Calculated values of Fermi velocity and density of states near the Fermi level: crystals of space group P2/m

This entry collects Fermi velocity and density of states near the Fermi level for 6 crystals of space group P2/m. The values come from PBE calculations carried out in GPAW. These calculations start from structures that had already been relaxed with PBEsol. Unlike the other columns, the mean atomic mass is fixed by the formula and was not calculated.

| crystal | mean Fermi velocity (×10⁵ m/s) | mean atomic mass (u) | DOS within 0.2 eV of the Fermi level (states/eV per atom) |
|---|---|---|---|
| CoNiPt2 | 3.0 | 127 | 1.213 |
| W3Mo | 7.3 | 162 | 0.491 |
| CoPd2Pt | 2.8 | 117 | 1.327 |
| CoNi2Cu | 2.4 | 60 | 1.268 |
| CoNiPd2 | 2.5 | 83 | 1.322 |
| GeBiTe2 | 7.8 | 134 | 0.501 |

- As a rule, though not always, a higher mean atomic mass comes with a lower density of states near the Fermi level.
- CoPd2Pt does not follow this pattern: its mean atomic mass is higher than that of CoNi2Cu (117 u against 60 u), yet its density of states near the Fermi level is higher (1.327 states/eV per atom against 1.268 states/eV per atom).
- Among the 3 crystals that contain nickel, the density of states near the Fermi level averages 1.268 states/eV per atom. Among the remaining crystals it averages 0.773 states/eV per atom.
- Of the crystals listed, CoPd2Pt has the highest density of states near the Fermi level (1.327 states/eV per atom) and W3Mo the lowest (0.491 states/eV per atom).